The table gives calculated surface energy, work function and density of states near the Fermi level for 11 films that contain tantalum. The calculations were done in the unnamed code at the PBEsol level.

| crystal | crystal structure | film | surface energy (J/m²) | work function (eV) | DOS within 0.2 eV of the Fermi level (states/eV per atom) |
|---|---|---|---|---|---|
| ZrTa2C3(100) | P2_1/m | 11.1 Å | 3.47 | 3.5 | 0.32 |
| TaC(110) | rock salt | 11.0 Å | 3.61 | 4.2 | 0.37 |
| TiTaNb2C4(110) | P4mm | 11.1 Å | 1.78 | 3.7 | 0.40 |
| HfTaNbC3(11-20) | P3m1 | 6.4 Å | 3.65 | 4.0 | 0.41 |
| TaWSi4(010) | Cmmm | 12.0 Å | 2.49 | 4.3 | 0.41 |
| Ta2BP(11-20) | R-3m | 6.7 Å | 2.73 | 4.6 | 0.52 |
| TaNbC2(11-20) | P-6m2 | 7.4 Å | 2.53 | 4.1 | 0.52 |
| ZrTa4C5(100) | C2/m | 4.6 Å | 4.14 | 4.5 | 0.58 |
| Ta2Ni3(110) | P4/nmm | 4.4 Å | 2.39 | 4.6 | 0.71 |
| TaW(010) | P2/m | 15.9 Å | 3.10 | 4.8 | 0.82 |
| Ta8Co(110) | I4/mmm | 6.8 Å | 2.80 | 4.9 | 1.15 |

Ta8Co(110) comes out with the largest work function in the table, 4.9 eV, while ZrTa2C3(100) has the smallest, 3.5 eV. Crystals with a larger work function mostly also have a higher density of states near the Fermi level. This does not hold for TaC(110) and HfTaNbC3(11-20), though: the work function of TaC(110) is larger (4.2 eV compared with 4.0 eV), yet its density of states near the Fermi level is lower than that of HfTaNbC3(11-20) (0.37 states/eV per atom compared with 0.41 states/eV per atom). The same thing happens with TaWSi4(010) and TaNbC2(11-20). Even though TaWSi4(010) has the larger work function, at 4.3 eV versus 4.1 eV, its density of states near the Fermi level is lower: 0.41 states/eV per atom for TaWSi4(010) and 0.52 states/eV per atom for TaNbC2(11-20). For the 6 crystals in the table that contain carbon, the mean work function comes to 4.0 eV. For all the others it is 4.6 eV.